Computed formation energy and maximum atomic spin moment of selected crystals of space group P-3m1 that contain tellurium

For 7 crystals of space group P-3m1 that contain tellurium, we calculated the formation energy and maximum atomic spin moment with PBE, using SIESTA, and collect the results in the following table. The mean atomic mass is given for reference. It depends only on the formula and was not computed.

```
crystal,formation energy (eV/atom),mean atomic mass (u),max. spin moment of an atom (μB)
FeAuTe2,0.2200,127.0,1.6
MnPtTe2,-0.0876,126.3,3.7
CrAuTe2,-0.0061,126.0,3.4
VAuTe2,-0.0521,125.8,2.3
Mn3CdTe4,-0.1752,98.5,4.4
Fe5NiTe6,0.1398,92.0,2.3
CrNiTe2,-0.0167,91.5,3.1
```

Among the crystals in the table, Mn3CdTe4 has the largest maximum atomic spin moment (4.4 μB) and FeAuTe2 has the smallest maximum atomic spin moment (1.6 μB). In most cases, a higher formation energy goes together with a smaller maximum atomic spin moment. CrAuTe2 is an exception to this trend: its formation energy is higher than that of VAuTe2 (−0.0061 eV/atom against −0.0521 eV/atom), yet its maximum atomic spin moment is larger (3.4 μB against 2.3 μB).